**Table of band gap, ionisation energy and surface energy for films that contain vanadium**

Using the unnamed code with r2SCAN, we calculated the band gap, ionisation energy and surface energy of 6 films that contain vanadium. The table summarises these values.

| crystal | crystal structure | film | band gap (eV) | ionisation energy (eV) | surface energy (J/m²) |
|---|---|---|---|---|---|
| HfVO4(010) | Cmmm | 6.6 Å | 0.149 | 5.38 | 0.75 |
| V2Mn2O7(010) | C2/m | 12.8 Å | 0.662 | 5.21 | 0.76 |
| YVO4(101) | I4_1/a | 4.6 Å | 3.847 | 7.21 | 0.80 |
| TaVO5(010) | P2_1/m | 9.3 Å | 1.507 | 6.67 | 0.80 |
| Na3VO4(100) | I-42m | 10.0 Å | 3.301 | 5.56 | 0.81 |
| Ca2VN3(001) | C2/c | 5.7 Å | 1.865 | 4.38 | 1.21 |

For the band gap, the two extremes are YVO4(101), at 3.847 eV, and HfVO4(010), at 0.149 eV. There is a general tendency for the surface energy to be higher in crystals whose band gap is larger. Compare YVO4(101) with Ca2VN3(001). Although the band gap of YVO4(101) (3.847 eV) is larger than that of Ca2VN3(001) (1.865 eV), the surface energy of YVO4(101) (0.80 J/m²) is lower than that of Ca2VN3(001) (1.21 J/m²).